For each of 12 crystals of space group I4/mmm, the table records the density, bulk modulus and elastic constant C33 as calculated with PET-OMat-S in UPET.

\begin{tabular}{lrrr}
\hline
crystal & density (g/cm³) & bulk modulus (GPa) & C33 (GPa) \\
\hline
CaMnSb2 & 5.595 & 32.5 & 40 \\
Ni3Ru2Si10 & 5.178 & 158.6 & 197 \\
Fe2CoPt5 & 16.591 & 180.3 & 273 \\
LaC2 & 5.274 & 90.0 & 344 \\
Ti3NbN4 & 6.065 & 276.0 & 551 \\
LuFe2B2C & 8.236 & 176.0 & 381 \\
ZrTi2N3 & 5.974 & 252.2 & 469 \\
ThAl8Cu4 & 5.710 & 100.7 & 160 \\
Ti2AlCu & 5.085 & 120.0 & 157 \\
ZrV2Co2 & 6.988 & 154.8 & 205 \\
ZrCr2N3 & 6.388 & 171.5 & 408 \\
TiNb2N3 & 7.176 & 280.7 & 498 \\
\hline
\end{tabular}

There is a general tendency for the elastic constant C33 to be higher in crystals with a higher bulk modulus. Compared with LaC2, Ni3Ru2Si10 has the higher bulk modulus (158.6 GPa against 90.0 GPa) and yet the lower elastic constant C33 (197 GPa against 344 GPa). A further exception is found in Fe2CoPt5 and ZrCr2N3. Although the bulk modulus of Fe2CoPt5 is higher, at 180.3 GPa compared with 171.5 GPa, its elastic constant C33 (273 GPa) is lower than that of ZrCr2N3 (408 GPa). Crystals that contain nitrogen, 4 in number, show a mean bulk modulus of 245.1 GPa, compared with 126.6 GPa for the rest.